Below are the band gap and net spin moment per atom of 13 crystals of space group R3 that contain oxygen. They come from r2SCAN calculations in the unnamed plane-wave code. The crystal structures were relaxed with PBEsol beforehand. Unlike the other columns, the mean atomic mass needs no calculation. The formula gives it.

| crystal | mean atomic mass (u) | band gap (eV) | net moment per atom (μB) |
|---|---|---|---|
| ScCrFeCoO6 | 31 | 1.05 | 0.80 |
| Cr2FeCoO6 | 31 | 0.60 | 1.10 |
| Al2RuBiO6 | 46 | 0.00 | 0.10 |
| ScFeBi2O6 | 61 | 1.95 | 0.50 |
| Fe3TeO6 | 39 | 0.00 | 0.42 |
| Al2FeBiO6 | 41 | 1.36 | 0.50 |
| LaSc2RuO6 | 43 | 0.00 | 0.10 |
| LiMn2FeO6 | 27 | 1.59 | 0.10 |
| TiV3O6 | 30 | 0.00 | 0.15 |
| GaFe2BiO6 | 49 | 0.00 | 0.98 |
| Mn2FeAgO6 | 37 | 0.50 | 0.10 |
| InNi2SbO6 | 45 | 1.09 | 0.00 |
| La2TiBiO6 | 63 | 0.97 | 0.10 |

No clear trend connects the band gap with the mean atomic mass in this set.